Calculated electronic permittivity, effective electron mass and bulk modulus of crystals that contain germanium

For 13 crystals that contain germanium, the table gives the electronic permittivity, effective electron mass and bulk modulus as PBEsol calculations in the unnamed code yield them.

| crystal | structure | electronic relative permittivity | electron mass (mₑ) | bulk modulus (GPa) |
|---|---|---|---|---|
| SrAl2Ge2O8 | P-3 | 2.817 | 0.436 | 88.29 |
| ZrSi3Ge2O12 | P1 | 2.868 | 0.609 | 23.97 |
| Cs4HfGeCl12 | R-3m | 2.998 | 1.077 | 11.16 |
| Th2SiGeO8 | I-4m2 | 3.906 | 0.672 | 170.30 |
| Sr4GeSnO8 | C2/m | 4.055 | 0.373 | 125.87 |
| GeO2 | rutile | 4.465 | 0.230 | 229.31 |
| GeO2 | Pbcn | 4.590 | 0.217 | 240.24 |
| Mg2SiGeN4 | Pc | 4.718 | 0.299 | 166.08 |
| Mg4Si2GeSnN8 | P1 | 4.940 | 0.290 | 156.92 |
| Si2GeSn3N8 | Pm | 5.539 | 0.244 | 148.47 |
| SiGe5N8 | I-4 | 5.596 | 0.254 | 203.24 |
| Si2Ge3SnN8 | C2 | 5.682 | 0.274 | 196.51 |
| MgGeN2 | R-3m | 6.330 | 0.395 | 197.58 |

At the top of the range in effective electron mass stands Cs4HfGeCl12 with 1.077 mₑ. At the bottom stands GeO2 (Pbcn) with 0.217 mₑ. The table shows a tendency for the effective electron mass to decrease as the bulk modulus increases.

MgGeN2 and Si2GeSn3N8 run against this trend: MgGeN2 has the higher bulk modulus (197.58 GPa against 148.47 GPa), yet its effective electron mass is larger, 0.395 mₑ against 0.244 mₑ. The comparison of Th2SiGeO8 with Sr4GeSnO8 gives a further counterexample. Here Th2SiGeO8 has the higher bulk modulus (170.30 GPa against 125.87 GPa), and its effective electron mass nonetheless is larger (0.672 mₑ against 0.373 mₑ). Averaged over the 6 crystals that contain nitrogen, the effective electron mass comes to 0.293 mₑ, compared with 0.516 mₑ for the rest.